Here we have 9 elemental crystals, and for each one the table lists the shortest interatomic distance and volume per atom, all calculated with r2SCAN+rVV10 in the unnamed code.

| crystal | shortest distance (Å) | volume per atom (Å³) |
|---|---|---|
| C (graphite) | 1.418 | 8.7 |
| C (R-3m) | 1.417 | 8.7 |
| C (Fmmm) | 1.417 | 8.8 |
| Ga (Fmmm) | 2.651 | 17.8 |
| P (black phosphorus) | 2.213 | 19.7 |
| As (R-3m) | 2.517 | 21.9 |
| As (Cmce) | 2.473 | 23.5 |
| Sb (R-3m) | 2.920 | 30.7 |
| Bi (R-3m) | 3.069 | 35.5 |

Averaging the volume per atom over the 3 crystals that contain carbon gives 8.7 Å³. Over the others it gives 24.9 Å³. As a rough rule in this table, a larger volume per atom goes along with a larger shortest interatomic distance, with some exceptions. Take As (Cmce) and Ga, though. The volume per atom of As (Cmce) is larger, 23.5 Å³ to 17.8 Å³, but its shortest interatomic distance, at 2.473 Å, is smaller than the 2.651 Å of Ga.